## Results for point defects in crystals that contain arsenic: change in volume per atom and distance to the site's neighbours

For 11 point defects in crystals that contain arsenic, the change in volume per atom and distance to the site's neighbours were calculated with PBE using Quantum ESPRESSO 7.5. The results are tabulated below.

| crystal | crystal structure | defect | change in volume (%) | mean distance to neighbours (Å) |
|---|---|---|---|---|
| AlGaSbAs | P3m1 | 25% O | -3.0 | 2.3390 |
| Ga4SbAs3 | R3m | 25% Si | -0.6 | 2.4729 |
| Ga6SbAs2P3 | P3m1 | S-doped, cell of 36 atoms | 0.0 | 2.5060 |
| BaAgAs | P6_3/mmc | Zn-doped, cell of 24 atoms | -0.2 | 2.5924 |
| AlIn4As3P2 | R3m | 25% Cd | -0.7 | 2.6009 |
| In6SbAs4P | R3 | Ge-doped, cell of 24 atoms | 0.1 | 2.6465 |
| NbAs | I4_1md | 5.56% Zr | 0.8 | 2.6849 |
| GaIn4Sb3As2 | R3m | Hg-doped, cell of 30 atoms | -0.5 | 2.7456 |
| GaIn5As4P2 | Pm | Pb-doped, cell of 24 atoms | 1.9 | 2.7579 |
| TiAs | P6_3/mmc | Pb-doped, cell of 32 atoms | 1.7 | 2.8289 |
| GaMo6As | Pm-3 | In-doped, cell of 32 atoms | 1.2 | 2.8344 |

The distance to the site's neighbours was largest for In-doped GaMo6As (2.8344 Å) and smallest for AlGaSbAs with 25% O (2.3390 Å). The table showed a tendency for the distance to the site's neighbours to be larger in crystals whose change in volume per atom was larger.

S-doped Ga6SbAs2P3 and AlIn4As3P2 with 25% Cd were one exception. Although S-doped Ga6SbAs2P3 had the larger change in volume per atom (0.0 %, against -0.7 % for AlIn4As3P2 with 25% Cd), its distance to the site's neighbours of 2.5060 Å was smaller than the 2.6009 Å of AlIn4As3P2 with 25% Cd. Averaged over the 5 crystals that contain antimony, the distance to the site's neighbours was 2.5420 Å, against 2.7166 Å for the rest.